For 15 crystals that contain indium, the band gaps were calculated with HSE06@PBE, using GPAW 26.7.0. The values are collected below. Before these calculations, the structures had been relaxed with PBE. The mean atomic mass needs no calculation of the crystal. It is fixed by the chemical formula.

| crystal | structure | band gap (eV) | mean atomic mass (u) |
|---|---|---|---|
| LiMg6InO8 | P4/mmm | 3.90 | 24.72 |
| Al2InN3 | R3 | 2.98 | 35.13 |
| Ga3InN4 | Amm2 | 1.73 | 47.50 |
| Ga3InCd2O8 | R-3m | 2.69 | 48.34 |
| Al2GaIn2P5 | Cm | 2.21 | 50.82 |
| GaInCd2O5 | P6_3/mmc | 1.62 | 54.37 |
| Al3In3AsP5 | P1 | 2.13 | 54.60 |
| GaInS3 | R-3 | 1.08 | 56.14 |
| Ga2InP3 | R3 | 1.53 | 57.86 |
| AlIn5P6 | P-4m2 | 1.43 | 65.58 |
| InAgS2 | I-42d | 1.32 | 71.70 |
| AlGa2InAs4 | Cm | 0.89 | 72.62 |
| Al2In2SbAs2P | Pm | 0.91 | 73.27 |
| In4Br3Cl | Cmmm | 1.64 | 91.81 |
| KInTe2 | I4/mcm | 1.68 | 102.28 |

The band gap ranges from 0.89 eV for AlGa2InAs4 up to 3.90 eV for LiMg6InO8. As a tendency, the crystals with the larger band gaps are those with the lower mean atomic masses, with some exceptions. This does not hold for KInTe2 against GaInS3. With 1.68 eV its band gap is larger than the 1.08 eV of GaInS3, but its mean atomic mass is higher: 102.28 u compared with 56.14 u. Averaged over the 3 crystals that contain oxygen, the band gap is 2.74 eV. Over the rest it is 1.63 eV. The band gap is almost equal for GaInCd2O5 (1.62 eV) and In4Br3Cl (1.64 eV), but the mean atomic mass is 54.37 u for the first and 91.81 u for the second.